Calculated elastic constant C44, elastic constant C33, bulk modulus and elastic constant C13 of crystals that contain zirconium

The table below lists the elastic constant C44, elastic constant C33, bulk modulus and elastic constant C13 of 11 crystals that contain zirconium, which we calculate with PET-OMat-S in UPET 0.3.1.

```json
[
  {"crystal": "ZrAl3", "structure": "I4/mmm", "C44 (GPa)": 76.98, "C33 (GPa)": 187, "bulk modulus (GPa)": 100.49, "C13 (GPa)": 56.00},
  {"crystal": "ZrHf3N4", "structure": "R-3m", "C44 (GPa)": 165.88, "C33 (GPa)": 382, "bulk modulus (GPa)": 247.96, "C13 (GPa)": 177.52},
  {"crystal": "Zr2NbMo3N6", "structure": "P3m1", "C44 (GPa)": 126.55, "C33 (GPa)": 342, "bulk modulus (GPa)": 259.34, "C13 (GPa)": 197.24},
  {"crystal": "Zr3WO8", "structure": "P-4m2", "C44 (GPa)": 56.92, "C33 (GPa)": 300, "bulk modulus (GPa)": 184.22, "C13 (GPa)": 62.66},
  {"crystal": "ZrWN2", "structure": "P-3m1", "C44 (GPa)": 231.25, "C33 (GPa)": 663, "bulk modulus (GPa)": 289.82, "C13 (GPa)": 175.82},
  {"crystal": "SrZrNi10", "structure": "P6/mmm", "C44 (GPa)": 68.03, "C33 (GPa)": 279, "bulk modulus (GPa)": 146.14, "C13 (GPa)": 92.64},
  {"crystal": "ZrMoN2", "structure": "P-6", "C44 (GPa)": 137.02, "C33 (GPa)": 513, "bulk modulus (GPa)": 261.71, "C13 (GPa)": 153.19},
  {"crystal": "ZrHf2Ge2O10", "structure": "R3m", "C44 (GPa)": 178.71, "C33 (GPa)": 258, "bulk modulus (GPa)": 226.59, "C13 (GPa)": 201.49},
  {"crystal": "ZrTiCr2N4", "structure": "P4/mmm", "C44 (GPa)": 89.02, "C33 (GPa)": 395, "bulk modulus (GPa)": 191.00, "C13 (GPa)": 83.08},
  {"crystal": "Zr6GaSn", "structure": "P-6m2", "C44 (GPa)": 48.68, "C33 (GPa)": 166, "bulk modulus (GPa)": 96.39, "C13 (GPa)": 59.77},
  {"crystal": "ZrTiWC2", "structure": "R3m", "C44 (GPa)": 103.74, "C33 (GPa)": 369, "bulk modulus (GPa)": 209.23, "C13 (GPa)": 125.23}
]
```

ZrWN2 shows the highest elastic constant C44 in the table, at 231.25 GPa, while Zr6GaSn has the lowest, at 48.68 GPa. Most crystals that have a higher elastic constant C44 also show a higher bulk modulus. Compare ZrAl3 with Zr3WO8: ZrAl3 has the higher elastic constant C44, 76.98 GPa against 56.92 GPa, while its bulk modulus of 100.49 GPa is lower than the 184.22 GPa of Zr3WO8. For the 5 crystals that contain nitrogen, the mean elastic constant C44 is 149.94 GPa. For all others it is 88.84 GPa.